Calculated change in volume per atom, maximum gap near the Fermi level and distance to the site's neighbours of point defects in crystals that contain aluminium

Below are the change in volume per atom, maximum gap near the Fermi level and distance to the site's neighbours of 8 point defects in crystals that contain aluminium. All values come from calculations with r2SCAN in the unnamed code.

\begin{tabular}{lrrrrr}
\hline
crystal & crystal structure & defect & change in volume (\%) & max. gap near the Fermi level (eV) & mean distance to neighbours (Å) \\
\hline
Al5GaN6 & P3m1 & O-doped, cell of 48 atoms & 0.8 & 3.46 & 1.95 \\
YAlO3 & Pnma & Zn-doped, cell of 40 atoms & 1.7 & 5.90 & 2.01 \\
GaAlN2 & Cm & 16.7\% Sn & 4.8 & 2.55 & 2.12 \\
AlGa2In3N6 & P3m1 & Cd-doped, cell of 36 atoms & 1.9 & 0.58 & 2.24 \\
AlGa5SbAs5 & P3m1 & 5\% Ge & -0.1 & 0.30 & 2.43 \\
AlCuHg2S4 & I-4 & In-doped, cell of 40 atoms & 0.8 & 0.46 & 2.54 \\
Al6InSb7 & R3m & Ga-doped, cell of 56 atoms & -0.7 & 1.22 & 2.65 \\
AlInAs2 & I-42d & 25\% Pb & 2.6 & 0.28 & 2.80 \\
\hline
\end{tabular}

At 5.90 eV, the maximum gap near the Fermi level of Zn-doped YAlO3 is the largest in the set. That of AlInAs2 with 25% Pb, 0.28 eV, is the smallest. Crystals with a larger distance to the site's neighbours mostly have a smaller maximum gap near the Fermi level. Compare Ga-doped Al6InSb7 and AlGa5SbAs5 with 5% Ge. Although the distance to the site's neighbours of Ga-doped Al6InSb7 is larger (2.65 Å against 2.43 Å), its maximum gap near the Fermi level (1.22 eV) is larger than the 0.30 eV of AlGa5SbAs5 with 5% Ge.